Using SCAN in GPAW, the band gaps were calculated for 9 crystals that contain oxygen, and these values make up the table below. All calculations were done on structures that had previously been relaxed with PBE. Unlike the other columns, the mean atomic mass was not calculated but taken from the formula of each crystal.

\begin{tabular}{lrr}
\hline
crystal & band gap (eV) & mean atomic mass (u) \\
\hline
SiO2 (P3\_121) & 6.30 & 20 \\
LaLuO3 (P3m1) & 4.51 & 72 \\
Sr2TiSnO6 (Fm-3m) & 3.51 & 44 \\
SrTiSnPbO6 (R3m) & 3.23 & 56 \\
Ga2O3 (C2/m) & 2.49 & 37 \\
TiGeO3 (P4mm) & 2.15 & 34 \\
SnO2 (Fd-3m) & 2.00 & 50 \\
Ga2CdO4 (spinel) & 1.98 & 45 \\
GeO2 (rutile) & 1.66 & 35 \\
\hline
\end{tabular}

Knowing the band gap of a crystal in this table does not give a clear indication of its mean atomic mass. Of all the crystals in the table, SiO2 has the largest band gap at 6.30 eV, while GeO2 has the smallest band gap at 1.66 eV.